# Mean nearest-neighbour distance and formation energy of crystals that contain titanium

The 13 crystals that contain titanium in the following table were each treated with r2SCAN in GPAW, and the table shows the calculated mean nearest-neighbour distance and formation energy.

| crystal | mean nearest-neighbour distance (Å) | formation energy (eV/atom) |
|---|---|---|
| TiCd (R-3m) | 2.931 | 0.09 |
| Ti3Ag (Pm-3n) | 2.633 | 0.01 |
| TiTaCo3Ru3 (P4mm) | 2.577 | -0.12 |
| TiAl3 (C2/m) | 2.766 | -0.17 |
| TiAlAg (P6_3/mmc) | 2.674 | -0.17 |
| ZrTiMo2Si4 (Pmm2) | 2.574 | -0.31 |
| Ti3NbSi8 (Amm2) | 2.495 | -0.51 |
| Zr3Ti2Si3 (P6_3/mcm) | 2.702 | -0.90 |
| TiVCN (R3m) | 2.087 | -1.19 |
| Ti2TaN3 (R32) | 2.168 | -1.46 |
| HfTiNbN3 (P-3m1) | 2.182 | -1.64 |
| Ba2TiNbO6 (P4/mmm) | 2.182 | -3.26 |
| ZrTi3O8 (P-4m2) | 1.969 | -3.39 |

The largest mean nearest-neighbour distance here is that of TiCd, 2.931 Å, and the smallest is found for ZrTi3O8, 1.969 Å. The mean nearest-neighbour distance and the formation energy broadly move together. A crystal with a larger mean nearest-neighbour distance will usually have a higher formation energy, though not always. Compare Zr3Ti2Si3 with TiTaCo3Ru3: Zr3Ti2Si3 has the larger mean nearest-neighbour distance (2.702 Å against 2.577 Å) but the lower formation energy (-0.90 eV/atom against -0.12 eV/atom). With a mean nearest-neighbour distance of 2.168 Å, Ti2TaN3 is very close to Ba2TiNbO6 (2.182 Å), but the formation energy differs markedly between the two (-1.46 eV/atom against -3.26 eV/atom).